The formation energies of 9 crystals of space group Imm2 were computed with GPAW 26.7.0, using r2SCAN, and are shown in the following table. Unlike the other columns, the mean atomic mass is taken from the formula, not from the calculations.

| crystal | mean atomic mass (u) | formation energy (eV/atom) |
|---|---|---|
| AlW2Mo | 122.65 | -0.01 |
| NiPdPtSi6 | 58.74 | -0.28 |
| CdHg2Se2S | 117.27 | -0.44 |
| AlGa4As5 | 68.05 | -0.49 |
| TiW3N2 | 104.57 | -0.53 |
| NbMoN2 | 54.22 | -0.90 |
| Al3PN2 | 23.32 | -1.10 |
| Hg2SiH2O5 | 51.13 | -1.25 |
| HfTaSnO6 | 63.79 | -2.69 |

In most cases, the crystals with a higher formation energy are also those with a higher mean atomic mass. One exception is NiPdPtSi6. Its formation energy is higher than that of TiW3N2 (-0.28 eV/atom against -0.53 eV/atom), and still its mean atomic mass, at 58.74 u, is lower than that of TiW3N2, at 104.57 u. The highest formation energy in the table belongs to AlW2Mo, at -0.01 eV/atom. The lowest belongs to HfTaSnO6, at -2.69 eV/atom.